# Point defects in crystals that contain copper: maximum shift of a host atom and outward shift of the neighbours

This screening covers 12 point defects in crystals that contain copper. For each crystal, the maximum shift of a host atom and outward shift of the neighbours were computed at the PBEsol level using the unnamed code.

| crystal | crystal structure | defect | max. shift of a host atom (Å) | mean outward shift of neighbours (Å) |
|---|---|---|---|---|
| Na4CuPdF8 | P-1 | F vacancy (site 3 of 4), cell of 27 atoms | 0.8 | 0.132 |
| Cd3Cu2Sn3O8 | C2 | Cd-on-Sn antisite (site 1 of 2), cell of 32 atoms | 0.5 | 0.125 |
| LaGa3Cu | I4mm | Ga-on-Cu antisite, cell of 25 atoms | 0.2 | 0.107 |
| NiCu | R-3m | Ni-on-Cu antisite, cell of 32 atoms | 0.0 | −0.010 |
| CuPd3 | I4/mmm | Cu vacancy, cell of 31 atoms | 0.0 | −0.020 |
| MgAl2Cu | Cmcm | Mg vacancy, cell of 31 atoms | 0.1 | −0.025 |
| In4CuAg | I422 | Cu vacancy, cell of 23 atoms | 0.1 | −0.030 |
| Ca3Zn2Cu2P4 | P-3m1 | Zn-on-Ca antisite (next to 6 Cu and 6 P), cell of 33 atoms | 0.1 | −0.051 |
| CuAuSn2 | P-6m2 | Cu-on-Au antisite, cell of 32 atoms | 0.1 | −0.081 |
| Cu6GeSn | Pmm2 | Sn vacancy, cell of 31 atoms | 0.2 | −0.096 |
| Cu3SbSe4 | Pmn2_1 | Cu vacancy (site 2 of 2), cell of 31 atoms | 0.2 | −0.114 |
| Cu2SiTe3 | Imm2 | Si-on-Te antisite (next to 2 Cu and 2 Si), cell of 30 atoms | 0.3 | −0.236 |

The outward shift of the neighbours of the F vacancy in Na4CuPdF8 is the largest in this set, at 0.132 Å. At the other end, the Si-on-Te antisite in Cu2SiTe3 has an outward shift of the neighbours of −0.236 Å. No clear trend links the maximum shift of a host atom to the outward shift of the neighbours here.